# Computed Fermi velocity and density of states near the Fermi level for crystals that contain phosphorus

For 6 crystals that contain phosphorus, the Fermi velocity and density of states near the Fermi level were calculated with PBEsol. The calculations were performed with Quantum ESPRESSO 7.5, and the results are collected in the table. All calculations were performed on structures previously relaxed with PBE. The mean atomic mass depends only on the chemical formula and is therefore not a result of the calculations.

<table>
<tr><th>crystal</th><th>mean Fermi velocity (×10⁵ m/s)</th><th>DOS within 0.2 eV of the Fermi level (states/eV per atom)</th><th>mean atomic mass (u)</th></tr>
<tr><td>TaNbP2 (Imm2)</td><td>3.640</td><td>0.181</td><td>84.0</td></tr>
<tr><td>Ir2P (antifluorite)</td><td>9.691</td><td>0.309</td><td>138.5</td></tr>
<tr><td>SrPbP (P-6m2)</td><td>6.561</td><td>0.338</td><td>108.6</td></tr>
<tr><td>SrInP (P-6m2)</td><td>5.459</td><td>0.415</td><td>77.8</td></tr>
<tr><td>InP (rock salt)</td><td>7.348</td><td>0.550</td><td>72.9</td></tr>
<tr><td>Cr2AsP (P-6m2)</td><td>3.158</td><td>0.674</td><td>52.5</td></tr>
</table>

The density of states near the Fermi level ranges from 0.181 states/eV per atom for TaNbP2 to 0.674 states/eV per atom for Cr2AsP. Where the mean atomic mass is higher, the density of states near the Fermi level is mostly lower. One deviation from the trend is found when Ir2P is compared with TaNbP2: with a higher mean atomic mass (138.5 u against 84.0 u), Ir2P nevertheless has a density of states near the Fermi level that is higher (0.309 states/eV per atom against 0.181 states/eV per atom).